### How crystals with the half-Heusler structure compare in effective hole mass and minimum direct gap

Here are 11 crystals with the half-Heusler structure, each with its effective hole mass and minimum direct gap. The numbers come from calculations with PBEsol, run in Elk. Before these calculations, the structures had already been relaxed with r2SCAN.

```json
[
  {"crystal": "TaRuBi", "hole mass (mₑ)": 0.63, "minimum direct gap (eV)": 0.75},
  {"crystal": "TaRuAs", "hole mass (mₑ)": 0.63, "minimum direct gap (eV)": 0.88},
  {"crystal": "NbRuBi", "hole mass (mₑ)": 0.66, "minimum direct gap (eV)": 1.47},
  {"crystal": "HfIrSb", "hole mass (mₑ)": 0.28, "minimum direct gap (eV)": 0.91},
  {"crystal": "TaRuP", "hole mass (mₑ)": 0.63, "minimum direct gap (eV)": 1.44},
  {"crystal": "ScPdAs", "hole mass (mₑ)": 0.19, "minimum direct gap (eV)": 0.48},
  {"crystal": "ZrIrSb", "hole mass (mₑ)": 0.35, "minimum direct gap (eV)": 1.62},
  {"crystal": "TiIrSb", "hole mass (mₑ)": 0.57, "minimum direct gap (eV)": 1.70},
  {"crystal": "TiIrAs", "hole mass (mₑ)": 0.39, "minimum direct gap (eV)": 0.74},
  {"crystal": "ZrSO", "hole mass (mₑ)": 0.57, "minimum direct gap (eV)": 1.50},
  {"crystal": "ScPdP", "hole mass (mₑ)": 0.23, "minimum direct gap (eV)": 1.03}
]
```

There is no clear link between the minimum direct gap and the effective hole mass in these crystals. Crystals that contain ruthenium number 4 here. They have a mean effective hole mass of 0.64 mₑ, while the others have one of 0.37 mₑ.